**The density and volume per atom of crystals of two elements**

The table below lists the density and volume per atom of 7 crystals of two elements, all calculated with HSE06 in the unnamed plane-wave code.

```
crystal  structure  density (g/cm³)  volume per atom (Å³)
Ta2Ni       I4/mcm            15.07                15.447
PtGe2     fluorite            10.44                18.050
InNi3       I4/mmm             9.56                12.634
CdSe        P6_222             6.19                25.690
SnO2          C2/m             5.99                13.933
InS           Pnnm             4.80                25.410
CaC2          C2/m             2.19                16.226
```

The volume per atom is largest for CdSe, at 25.690 Å³, and smallest for InNi3, at 12.634 Å³. The volume per atom and the density do not appear to be related in any obvious way here. In g/cm³, the density is 1.6605 times the mean atomic mass in u divided by the volume per atom in Å³.